### Calculated mean nearest-neighbour distance, ionisation energy and electron affinity of films with (100) faces

We calculated the mean nearest-neighbour distance, ionisation energy and electron affinity of 9 films with (100) faces with PBEsol, using the unnamed plane-wave code, and the results are listed below.

| crystal | crystal structure | film | mean nearest-neighbour distance (Å) | ionisation energy (eV) | electron affinity (eV) |
|---|---|---|---|---|---|
| La5As4P(100) | Immm | 8.6 Å | 2.89 | 3.38 | 3.28 |
| In5Sb2P3(100) | I-4m2 | 8.7 Å | 2.59 | 4.69 | 4.07 |
| Ga3In2As5(100) | I-4m2 | 6.2 Å | 2.50 | 4.84 | 4.79 |
| Sc2SeS2(100) | I-4m2 | 5.7 Å | 2.43 | 5.33 | 5.31 |
| Zn5Te2S3(100) | C2 | 8.9 Å | 2.32 | 5.42 | 4.15 |
| Zn5Se2S3(100) | C2 | 13.0 Å | 2.29 | 5.73 | 4.35 |
| GaInO3(100) | – | 13 Å, In at the surface | 1.91 | 6.74 | 4.93 |
| ZrTiO4(100) | Pmma | 3.9 Å | 1.89 | 7.13 | 4.23 |
| GeO2(100) | rutile | 13.3 Å | 1.86 | 8.29 | 6.32 |

The order by ionisation energy is the exact reverse of the order by mean nearest-neighbour distance for every crystal in the table.